CP2K was used to compute the density, mean nearest-neighbour distance and density of states near the Fermi level of 12 crystals that contain hafnium with PBE. The table collects the results.

```
crystal    structure  density (g/cm³)  mean nearest-neighbour distance (Å)  DOS within 0.2 eV of the Fermi level (states/eV per atom)
HfPt2Si       P2_1/m           14.368                               2.4738                                                       0.43
ZrHf3N4         Cmmm           12.142                               2.2451                                                       0.32
Hf5B4C          R-3m           11.450                               2.3779                                                       0.49
HfIrSi2         Pmma           11.126                               2.5535                                                       0.53
HfGe       rock salt           10.355                               2.7205                                                       0.27
HfRuPb2O6      Fm-3m            9.815                               2.1779                                                       0.29
HfWSi2Ge2         C2            9.756                               2.5867                                                       0.26
HfMoSi          P3m1            9.335                               2.5401                                                       0.55
Zr2HfCN2        Immm            8.979                               2.2810                                                       0.26
HfTaSi4         Amm2            8.312                               2.5512                                                       0.45
HfTiV2Si4         Pm            6.237                               2.4780                                                       0.64
HfTi3P3C         R3m            6.029                               2.4057                                                       0.49
```

The 6 crystals that contain silicon have a mean density of states near the Fermi level of 0.48 states/eV per atom. The others average 0.35 states/eV per atom. Knowing the density of a crystal in this table tells you little about its density of states near the Fermi level.

PBE usually gives volumes slightly larger than measured. Its densities are therefore slightly too low.